# Table of maximum atomic spin moments for crystals of space group P2_1/c

Calculated data: maximum atomic spin moments of 13 crystals of space group P2_1/c. Method: PBEsol. Program: VASP. Mean atomic mass does not depend on the calculations. The formula fixes it.

\begin{tabular}{lrr}
\hline
crystal & mean atomic mass (u) & max. spin moment of an atom (μB) \\
\hline
CrF2 & 30.0 & 3.681 \\
MnSe2O6 & 34.3 & 2.673 \\
CoNiF4 & 32.3 & 2.603 \\
NbVO4 & 34.6 & 1.611 \\
SrVAs2 & 72.1 & 1.082 \\
VP2O7 & 22.5 & 1.003 \\
VTeO4 & 40.4 & 0.984 \\
TiVO4 & 27.1 & 0.907 \\
NaNiO2 & 28.4 & 0.705 \\
Na2CuF4 & 26.5 & 0.694 \\
TaRuO4 & 57.7 & 0.465 \\
TiRuO4 & 35.5 & 0.318 \\
NbRuO4 & 43.0 & 0.214 \\
\hline
\end{tabular}

Sorting by maximum atomic spin moment does not put the mean atomic mass in any clear order.